For each of 9 films that contain silicon, the table gives density of states near the Fermi level and work function. These are vdW-DF-cx results obtained with SIESTA 5.4.2. Before these calculations, all structures had been relaxed with r2SCAN.

```
crystal        crystal structure    film  DOS within 0.2 eV of the Fermi level (states/eV per atom)  work function (eV)
Si7C(100)                   C2/m   7.5 Å                                                       0.34               4.771
TiNiSiGe(100)             Pmn2_1   3.8 Å                                                       0.62               4.444
TiSi(110)                   Pnma   4.7 Å                                                       0.88               4.269
PdPtSi(100)                I-4m2  10.1 Å                                                       0.36               5.077
HfNi2Si(001)                Pmma   6.0 Å                                                       0.87               3.677
ZrNi2Si2(100)             I4/mmm   9.3 Å                                                       0.71               4.397
NbWSi4(100)                 Cmmm   9.1 Å                                                       0.55               4.083
TaWSi(010)                  Ima2   6.0 Å                                                       0.87               3.847
TiIrSi2(010)              Pmc2_1   4.6 Å                                                       0.71               4.768
```

- The table shows a tendency toward a smaller work function in crystals with a higher density of states near the Fermi level.
- One exception: TiIrSi2(010), with density of states near the Fermi level 0.71 states/eV per atom, has a work function of 4.768 eV, while NbWSi4(100), with density of states near the Fermi level 0.55 states/eV per atom, has 4.083 eV. So TiIrSi2(010) has the higher density of states near the Fermi level but its work function is larger.
- Density of states near the Fermi level: maximum 0.88 states/eV per atom (TiSi(110)), minimum 0.34 states/eV per atom (Si7C(100)).